Listed here are 6 sheets that contain calcium with their mean nearest-neighbour distance and band gap. The values were calculated with PBE+D3(BJ), using the unnamed plane-wave code.

| crystal | form | mean nearest-neighbour distance (Å) | band gap (eV) |
|---|---|---|---|
| Ca2CuBr2O2 | 3 layers | 2.3836 | 0.00 |
| CaPb3I8 | single layer | 3.1810 | 2.80 |
| CaCdI4 | 3 layers | 3.0375 | 2.37 |
| CaCdBr4 | 3 layers | 2.8239 | 3.18 |
| CaBiS2F | single layer | 2.5048 | 0.78 |
| CaAsTe3 | 3 layers | 2.6949 | 0.62 |

On the whole, the mean nearest-neighbour distance is larger where the band gap is larger. The tendency does not hold for CaCdBr4 and CaPb3I8. With a band gap of 3.18 eV, CaCdBr4 exceeds CaPb3I8 (2.80 eV), while its mean nearest-neighbour distance of 2.8239 Å is smaller than the 3.1810 Å of CaPb3I8. No crystal in the table exceeds the band gap of CaCdBr4, which is 3.18 eV, and none falls below that of Ca2CuBr2O2, which is 0.00 eV.